The table lists volume per atom, band gap and formation energy for 10 crystals of space group I-42d. All values were calculated with PBE+D3 in CP2K 2026.2.

| crystal | volume per atom (Å³) | band gap (eV) | formation energy (eV/atom) |
|---|---|---|---|
| ZnCl2 | 25.06 | 3.913 | -1.249 |
| SnO2 | 21.93 | 2.381 | -1.192 |
| MgCdSe2 | 27.64 | 1.453 | -0.923 |
| MgCdTe2 | 34.31 | 1.320 | -0.680 |
| KInSe2 | 32.24 | 1.217 | -0.955 |
| ZnBi2S4 | 26.06 | 1.181 | -0.502 |
| GaAgTe2 | 30.74 | 0.252 | -0.269 |
| SnTe2 | 37.90 | 0.197 | -0.073 |
| InAgSe2 | 27.89 | 0.000 | -0.437 |
| CuInS2 | 21.30 | 0.000 | -0.602 |

Averaged over the 3 crystals that contain indium, the band gap is 0.406 eV. Over the remaining crystals it is 1.528 eV. A larger band gap mostly goes with a lower formation energy here. The trend is not followed by GaAgTe2 and CuInS2. The band gap of GaAgTe2 is larger (0.252 eV, against 0.000 eV for CuInS2), while the formation energy of GaAgTe2, at -0.269 eV/atom, is higher than the -0.602 eV/atom of CuInS2.